# Crystals with the Heusler structure: lattice parameter a and minimum optical phonon frequency

This table contains 12 crystals with the Heusler structure. Their lattice parameter a and minimum optical phonon frequency were not taken from experiment but calculated with LDA in Quantum ESPRESSO.

```
crystal  a (Å)  min. optical phonon at Γ (cm⁻¹)
TiNbRu2  6.145                           181.62
TaAlRu2  6.082                           177.66
VCo2Si   5.543                           167.81
NaLi2As  6.270                           161.74
AlRu2W   6.033                           149.14
LiCu2Si  5.603                           148.21
TaNi2Pb  6.141                           111.68
Al2CuAg  6.089                            95.16
YInAg2   6.793                            94.79
HfInPd2  6.441                            94.68
YInAu2   6.810                            71.30
Mg2AgSb  6.850                            67.24
```

In general, a larger lattice parameter a goes with a lower minimum optical phonon frequency in this table, although the relation does not hold for every pair. Against this tendency, the minimum optical phonon frequency of TiNbRu2 (181.62 cm⁻¹) is higher than that of LiCu2Si (148.21 cm⁻¹), even though the lattice parameter a of TiNbRu2 (6.145 Å) is larger than that of LiCu2Si (5.603 Å). The largest lattice parameter a in the table is found for Mg2AgSb (6.850 Å), the smallest for VCo2Si (5.543 Å).